The change in volume per atom and distance to the site's neighbours shown here for 13 point defects in crystals that contain indium come from PBEsol calculations run in VASP.

| crystal | crystal structure | defect | change in volume (%) | mean distance to neighbours (Å) |
|---|---|---|---|---|
| Al2Ga2InAs5 | R3m | 16.7% Sn | 2.165 | 2.6616 |
| In2CS | R3m | 14.3% As | 4.325 | 2.6222 |
| Al4GaInN6 | P3m1 | O-doped, cell of 36 atoms | 0.505 | 2.0155 |
| In5AsP2N2 | I-4m2 | 20% Sn | 1.714 | 2.5193 |
| Ga3InN4 | P3m1 | 25% O | 4.183 | 2.0418 |
| In2AsP | P3m1 | Cd-doped, cell of 36 atoms | -0.271 | 2.5718 |
| Mg5In | P-62m | Si-doped, cell of 36 atoms | -1.301 | 3.0922 |
| InTe | I4/mcm | Br-doped, cell of 32 atoms | -0.092 | 2.8278 |
| GaIn3Sb4 | P-43m | Hf-doped, cell of 32 atoms | 1.483 | 2.7862 |
| In5SbP4 | I-4m2 | 25% S | 2.581 | 2.6175 |
| Ga3InP4 | R3m | 25% S | 2.060 | 2.3884 |
| GaIn2N3 | Cm | 16.7% Pb | 2.952 | 2.2332 |
| Al2GaInN4 | P-42m | 12.5% Zn | 0.838 | 2.0321 |

With 4.325 %, In2CS with 14.3% As has the largest change in volume per atom listed, while Si-doped Mg5In has the smallest at -1.301 %. No clear relation between distance to the site's neighbours and change in volume per atom can be seen in this table. O-doped Al4GaInN6 and Ga3InN4 with 25% O have nearly the same distance to the site's neighbours (2.0155 Å and 2.0418 Å) but clearly different change in volume per atom, 0.505 % against 4.183 %.